The table lists the maximum atomic spin moment and band gap of 6 crystals that contain chlorine, calculated with PBE in GPAW. Before these calculations, the structures had been relaxed with another method, r2SCAN. One column is not a calculated result: the mean atomic mass, which is fixed by the formula.

| crystal | max. spin moment of an atom (μB) | mean atomic mass (u) | band gap (eV) |
|---|---|---|---|
| Li6VCl8 (Fm-3m) | 2.53 | 25 | 1.63 |
| Li6VBr4Cl4 (I4/mmm) | 2.54 | 37 | 1.47 |
| Li6VBr7Cl (I4mm) | 2.55 | 46 | 1.44 |
| Li6VBr2Cl6 (Fm-3m) | 2.54 | 31 | 1.63 |
| CuH4Cl2O2 (C2/m) | 0.62 | 19 | 0.25 |
| CoH4Cl2O2 (C2/m) | 2.51 | 18 | 0.45 |

For the maximum atomic spin moment, the extremes are Li6VBr7Cl at 2.55 μB and CuH4Cl2O2 at 0.62 μB. A higher mean atomic mass mostly goes with a larger maximum atomic spin moment in this table.

Compare CuH4Cl2O2 with CoH4Cl2O2. The mean atomic mass of CuH4Cl2O2 is higher (19 u against 18 u), while its maximum atomic spin moment is smaller (0.62 μB against 2.51 μB). Grouping the crystals helps here: the 3 that contain bromine have a mean maximum atomic spin moment of 2.54 μB, the rest a mean of 1.89 μB.